Films that contain lanthanum: band gap and ionisation energy

Table contents: band gap and ionisation energy of 8 films that contain lanthanum, from PBEsol calculations performed with SIESTA. Geometries were taken from a preceding PBE relaxation.

```
crystal	crystal structure	film	band gap (eV)	ionisation energy (eV)
KLaHf2O6(100)	Imm2	11.7 Å	3.6	5.805
Ba2LaNbO6(010)	C2/m	12.3 Å	2.9	4.706
LaYSb2(11-20)	R-3m	4.5 Å	0.6	4.000
LaSbTe(100)	P4/nmm	8.8 Å	0.2	4.345
La4Se3N2(100)	Pnnm	10.8 Å	0.8	4.253
LaAgSO(100)	P4/nmm	8.2 Å	1.5	4.002
Ba2LaTaO6(010)	C2/m	12.3 Å	2.8	4.618
SrLaI4(001)	C2/c	12.4 Å	0.4	2.691
```

The data show a general trend of ionisation energy rising with band gap. LaYSb2(11-20) deviates from this trend: its band gap (0.6 eV) exceeds that of LaSbTe(100) (0.2 eV), yet its ionisation energy (4.000 eV) is lower than that of LaSbTe(100) (4.345 eV). The ionisation energy of KLaHf2O6(100), 5.805 eV, is the maximum of the set. The minimum, 2.691 eV, belongs to SrLaI4(001).